The table below lists the band gap and density of 9 crystals of three elements, as calculated with PBEsol in VASP 6.6.1.

| crystal | structure | band gap (eV) | density (g/cm³) |
|---|---|---|---|
| Al3Ga5N8 | Cm | 2.65 | 5.11 |
| Nb2BiN | R-3m | 0.00 | 10.29 |
| In5AgSe8 | P-42m | 0.00 | 5.59 |
| BiClO | P4/nmm | 2.57 | 7.80 |
| Lu2MgH6 | P-3m1 | 0.00 | 7.58 |
| KMgF3 | R-3m | 7.05 | 3.16 |
| Y2Ti2O7 | Fd-3m | 2.84 | 5.05 |
| MgGaF5 | P2/m | 3.55 | 3.78 |
| Mg9BiSb5 | P31m | 0.14 | 4.40 |

As a rule, though not always, the crystals whose density is higher are those whose band gap is smaller. The tendency has exceptions. One is Al3Ga5N8, which has a higher density than Mg9BiSb5 (5.11 g/cm³ against 4.40 g/cm³) but a band gap of 2.65 eV, larger than the 0.14 eV of Mg9BiSb5. BiClO and In5AgSe8 also run against the tendency. Although the density of BiClO is higher (7.80 g/cm³, compared with 5.59 g/cm³ for In5AgSe8), its band gap is larger, at 2.57 eV as opposed to 0.00 eV.

Calculations with PBEsol generally underestimate band gaps compared with measurement.